Here are the shear modulus, formation energy and transverse speed of sound I calculated for 18 crystals that contain gold, using r2SCAN as implemented in the unnamed code. I included the mean atomic mass, though it comes from the formula alone and not from the calculations.

```
crystal	structure	shear modulus (GPa)	mean atomic mass (u)	formation energy (eV/atom)	transverse speed of sound (km/s)
MgAu	CsCl type	32.5	110.64	-0.6081	1.761
ZrAu7Pt	Imm2	18.2	185.01	-0.2200	1.024
AlInAu2O4	R-3m	47.9	74.97	-1.5301	2.223
NaAuO	Cmme	6.5	78.65	-0.8295	0.959
AlFeAu2O4	R-3m	62.3	67.60	-1.5474	2.550
AuPS4	I-4	13.1	59.36	-0.0993	1.746
Cs2CuAuO2	C2/m	6.4	93.06	-1.0045	1.077
AuPdSnSb	P3m1	29.0	135.97	-0.2826	1.672
ScAu7Pt	Imm2	17.6	179.87	-0.3096	1.013
AuSi	NiAs type	20.2	112.53	0.2118	1.393
LuAuSn	half-Heusler	48.4	163.55	-0.8936	2.068
AuSn	NiAs type	22.9	157.84	-0.1306	1.417
AlGaAu2O4	R-3m	68.0	69.33	-1.7010	2.614
AuPt	R-3m	47.2	196.03	0.0250	1.538
Sc4Au4GeSn3	P-43m	50.0	116.37	-0.8354	2.382
LiAuGe	P6_3/mmc	20.7	92.18	-0.3525	1.500
InAuPd2	P-3m1	24.7	131.16	-0.2455	1.400
CuAuSn2	P-3m1	32.1	124.48	-0.0812	1.791
```

The shear modulus follows the transverse speed of sound fairly well, in the sense that crystals whose transverse speed of sound is higher mostly have a higher shear modulus too. AuPS4 and InAuPd2 go against the trend. With a transverse speed of sound of 1.746 km/s, AuPS4 lies above InAuPd2 at 1.400 km/s, while its shear modulus is lower, at 13.1 GPa against 24.7 GPa.